Listed here are 11 point defects in crystals that contain oxygen with their distance to the site's neighbours and maximum atomic spin moment. All values were calculated with PBEsol in GPAW.

```
crystal  crystal structure                      defect  mean distance to neighbours (Å)  max. spin moment of an atom (μB)
CuAuO                 Cmme  Co-doped, cell of 24 atoms                           1.8124                               1.9
NaCdO2                R-3m                      25% Mn                           1.9210                               2.2
TiFeO3                 R-3                      25% Mn                           1.9428                               3.6
GeSnO4                Cmmm   V-doped, cell of 24 atoms                           1.9436                               0.9
Al2CuO4             spinel  Au-doped, cell of 28 atoms                           2.1095                               0.7
ZrTi3O8               C222  In-doped, cell of 36 atoms                           2.1490                               0.3
HfTiO4            P2_12_12                     12.5% F                           2.1900                               0.4
ScAlO3                 R3c                    12.5% Pb                           2.2621                               0.2
Zr3GeO8              I-42m   Y-doped, cell of 24 atoms                           2.3033                               0.1
HfO2                P2_1/c  La-doped, cell of 24 atoms                           2.3690                               0.1
Ta2O5                 Cmmm                       20% P                           2.4359                               0.3
```

The distance to the site's neighbours ranges from 1.8124 Å for Co-doped CuAuO to 2.4359 Å for Ta2O5 with 20% P. There is a tendency for the maximum atomic spin moment to be smaller where the distance to the site's neighbours is larger. Compared with Co-doped CuAuO, TiFeO3 with 25% Mn has the larger distance to the site's neighbours (1.9428 Å against 1.8124 Å), but its maximum atomic spin moment, 3.6 μB, is larger than the 1.9 μB of Co-doped CuAuO. An exception of the same kind is Ta2O5 with 20% P compared with Y-doped Zr3GeO8. Here Ta2O5 with 20% P has the larger distance to the site's neighbours (2.4359 Å against 2.3033 Å for Y-doped Zr3GeO8), and its maximum atomic spin moment is nevertheless larger (0.3 μB against 0.1 μB).